Calculations with LDA in SIESTA gave the electron affinity, ionisation energy and band gap of 10 single layers. The table shows the results. The geometries come from an earlier relaxation with rev-vdW-DF2.

```
crystal,electron affinity (eV),ionisation energy (eV),band gap (eV)
CrSBr,5.49,5.7,0.2
GaBi2SbTe6,5.02,5.3,0.3
CdNi2Br6,5.56,6.2,0.7
MnGeP2Se6,4.48,5.2,0.7
WTe2,3.87,5.0,1.1
MoS2,4.36,6.1,1.7
InB2N3,2.29,5.6,3.4
GeSiO3,1.74,6.0,4.3
BaSnF4,1.34,5.7,4.3
CaCl2,2.64,8.2,5.6
```

The electron affinity tends to fall as the band gap rises. When the band gap is larger, the electron affinity is mostly smaller. An exception is CdNi2Br6. Its band gap of 0.7 eV is larger than the 0.3 eV of GaBi2SbTe6. Its electron affinity of 5.56 eV is larger than the 5.02 eV of GaBi2SbTe6. The electron affinity is largest for CdNi2Br6, at 5.56 eV. It is smallest for BaSnF4, at 1.34 eV.